We have now completed PET-OMat-S calculations in UPET 0.3.1 for 16 point defects in crystals that contain molybdenum, and the table below gives the resulting maximum shift of a host atom and defect formation energy for each of them.

```
crystal,crystal structure,defect,max. shift of a host atom (Å),defect formation energy (eV)
NbMoN2,P-6m2,"H interstitial, cell of 37 atoms",0.07,1.57
TaWMoP3,P3m1,"Ta-on-Mo antisite, cell of 24 atoms",0.02,-0.38
TiTaAl12Mo2,I4/mmm,"Mo vacancy, cell of 31 atoms",0.11,1.34
MoSiC2,P6_3mc,"C interstitial, cell of 33 atoms",0.18,1.95
WMo,Cmme,"H interstitial, cell of 37 atoms",0.07,0.47
Mo3B2,P4/mbm,"H interstitial, cell of 31 atoms",0.07,0.78
AlMo3,Pm-3n,"Mo vacancy, cell of 31 atoms",0.11,2.81
GaMo2C,P6_3/mmc,"C vacancy, cell of 31 atoms",0.09,0.28
AlMoB,Cmcm,"Mo vacancy, cell of 29 atoms",0.17,2.45
V2Mo8Si3Ge3,C2,"Mo vacancy (13-fold site), cell of 31 atoms",0.24,1.36
YNbMo4,F-43m,"Y-on-Nb antisite, cell of 24 atoms",0.06,0.33
W3MoB8,P3m1,"B vacancy (site 8 of 8), cell of 47 atoms",0.05,-0.41
WMoSi4,Cmmm,"Si vacancy (next to 3 Mo, 5 Si and 2 W), cell of 47 atoms",0.13,2.01
Al5Mo,R-3c,"Al vacancy (next to 9 Al and 3 Mo), cell of 35 atoms",0.11,1.03
VMoN2,P-3m1,"Mo-on-V antisite, cell of 36 atoms",0.04,1.33
TiCrMo2B4,Amm2,"N interstitial, cell of 25 atoms",0.50,1.94
```

On the whole, crystals with a higher defect formation energy also tend to have a larger maximum shift of a host atom, although the trend is not without exceptions. Against this trend, the Mo vacancy in AlMo3 combines a higher defect formation energy than the Mo vacancy in V2Mo8Si3Ge3 (2.81 eV versus 1.36 eV) with a maximum shift of a host atom that is smaller (0.11 Å versus 0.24 Å). Taking the mean defect formation energy separately, we obtain 0.42 eV for the 4 crystals that contain tungsten and 1.43 eV for all others.